Crystals that contain gallium: transverse speed of sound and effective electron mass

Quantum ESPRESSO was used to calculate transverse speed of sound and effective electron mass at the PBE level for 18 crystals that contain gallium, and the table reports the values obtained.

| crystal | transverse speed of sound (km/s) | electron mass (mₑ) |
|---|---|---|
| Al2GaInO6 (R3) | 4.157 | 0.29 |
| ScGaO3 (cubic perovskite) | 4.246 | 0.71 |
| Ga3BP4 (P-43m) | 4.008 | 0.28 |
| AlGa2As3 (I-4m2) | 2.974 | 0.04 |
| ScGaIn2O6 (R3) | 3.301 | 0.28 |
| MgGa4CdO8 (F-43m) | 3.299 | 0.23 |
| Y3GaN4 (P-43m) | 2.594 | 0.26 |
| GaBiO3 (cubic perovskite) | 3.127 | 0.21 |
| GaInCdSe4 (I-4) | 1.798 | 0.12 |
| Sc2AlGaN4 (Cm) | 5.053 | 0.42 |
| Sc2AlGaN4 (R3m) | 5.118 | 0.39 |
| AlGaIn2N4 (Pm) | 3.510 | 0.10 |
| AlGa2N3 (P3m1) | 4.608 | 0.19 |
| GaAlN2 (Pmn2_1) | 4.921 | 0.25 |
| Sc3GaN4 (P-43m) | 3.495 | 0.35 |
| GaAlAs2 (P3m1) | 3.010 | 0.05 |
| GaAl3N4 (P-43m) | 5.408 | 0.36 |
| ScGaIn2O6 (P-6m2) | 3.330 | 0.23 |

The data show a tendency for a higher transverse speed of sound to go with a larger effective electron mass. Compare AlGaIn2N4 (transverse speed of sound 3.510 km/s, effective electron mass 0.10 mₑ) with Y3GaN4 (transverse speed of sound 2.594 km/s, effective electron mass 0.26 mₑ). Here the crystal with the higher transverse speed of sound has the smaller effective electron mass. The comparison of AlGa2N3 with ScGaIn2O6 (R3) gives a further deviation. Although the transverse speed of sound of AlGa2N3 is higher (4.608 km/s against 3.301 km/s), the effective electron mass of AlGa2N3 is smaller (0.19 mₑ against 0.28 mₑ). The highest transverse speed of sound in the table belongs to GaAl3N4 (5.408 km/s), the lowest to GaInCdSe4 (1.798 km/s). Whether each of these crystals can actually be made is not determined by such calculations. Some are known only on paper.